We begin with a table of 9 crystals of space group Imm2 and their density, Poisson's ratio and volume per atom. The values come from calculations with PET-MAD-S 1.6, carried out in UPET. Unlike the other columns, the mean atomic mass does not come from the calculations but from the formula of each crystal.

| crystal | density (g/cm³) | Poisson's ratio | volume per atom (Å³) | mean atomic mass (u) |
|---|---|---|---|---|
| PtReTe2S2 | 8.1 | 0.352 | 23.9 | 116.77 |
| AlCu2Ag | 8.0 | 0.335 | 13.6 | 65.49 |
| ZnHg2Te2Se | 7.2 | 0.333 | 31.0 | 133.46 |
| ScHfV2W2 | 11.1 | 0.317 | 17.4 | 115.50 |
| AlGa4Sb5 | 5.2 | 0.263 | 29.0 | 91.47 |
| AlGa3InAs5 | 5.0 | 0.255 | 23.9 | 72.56 |
| HfTi2CN2 | 8.2 | 0.230 | 10.6 | 52.37 |
| Zr2Hf2NbC3N2 | 9.5 | 0.216 | 12.1 | 69.64 |
| TaNbN2 | 11.6 | 0.193 | 10.8 | 75.47 |

The volume per atom of ZnHg2Te2Se, 31.0 Å³, is the largest in the table, while that of HfTi2CN2, 10.6 Å³, is the smallest. There is a tendency in the table for the mean atomic mass to be higher where the volume per atom is larger. We should not read too much into this tendency. For AlCu2Ag the volume per atom is 13.6 Å³ and for TaNbN2 it is 10.8 Å³, so AlCu2Ag has the larger volume per atom. Its mean atomic mass, however, is lower, at 65.49 u against 75.47 u.